Listed here are 9 crystals of space group Imma that contain fluorine with their lattice parameter b and volume per atom. The values come from calculations with PBE+U, run in VASP.

\begin{tabular}{lrr}
\hline
crystal & b (Å) & volume per atom (Å³) \\
\hline
Na2CoNiF7 & 10.33 & 12.78 \\
VFeAu2F7 & 10.99 & 14.84 \\
Zn2FeAgF7 & 7.52 & 13.12 \\
CsMnAgF6 & 7.92 & 17.77 \\
CsCrPdF6 & 7.63 & 17.27 \\
K2ZnCrF7 & 10.75 & 15.09 \\
NaSrMn2F7 & 7.88 & 14.94 \\
Na2MgVF7 & 10.43 & 13.13 \\
Li2FeNiF7 & 10.36 & 11.99 \\
\hline
\end{tabular}

Of the crystals listed, VFeAu2F7 has the largest lattice parameter b, 10.99 Å, and Zn2FeAgF7 the smallest, 7.52 Å. No clear relation between lattice parameter b and volume per atom appears in this table. Close in lattice parameter b at 7.52 Å and 7.63 Å, Zn2FeAgF7 and CsCrPdF6 stand well apart in volume per atom, at 13.12 Å³ and 17.27 Å³.